### Calculated density and mean nearest-neighbour distance of crystals that contain ruthenium

The following table gives density and mean nearest-neighbour distance for 8 crystals that contain ruthenium. The values were obtained with PBE, as implemented in GPAW.

\begin{tabular}{lrrr}
\hline
crystal & structure & density (g/cm³) & mean nearest-neighbour distance (Å) \\
\hline
CaRu2PbO6 & I-42m & 7.474 & 2.0993 \\
TiRuC & P-62m & 8.021 & 2.2856 \\
RuMoSi4 & Cmme & 6.347 & 2.5148 \\
Ru2Ge3 & P-3m1 & 8.691 & 2.5534 \\
IrRu5 & P-6m2 & 13.929 & 2.6536 \\
Ru5Re & P-62m & 13.774 & 2.6674 \\
PdRu & R-3m & 11.932 & 2.7224 \\
TaAlAgRu & F-43m & 10.809 & 2.7501 \\
\hline
\end{tabular}

In general, the density is higher where the mean nearest-neighbour distance is larger. TaAlAgRu and IrRu5 run against this tendency. The mean nearest-neighbour distance is 2.7501 Å for TaAlAgRu and 2.6536 Å for IrRu5, but the density of TaAlAgRu, 10.809 g/cm³, is lower than that of IrRu5, 13.929 g/cm³. TaAlAgRu shows the largest mean nearest-neighbour distance in the table, 2.7501 Å, while CaRu2PbO6 shows the smallest, 2.0993 Å.

PBE usually gives volumes slightly larger than measured, and so densities slightly too low.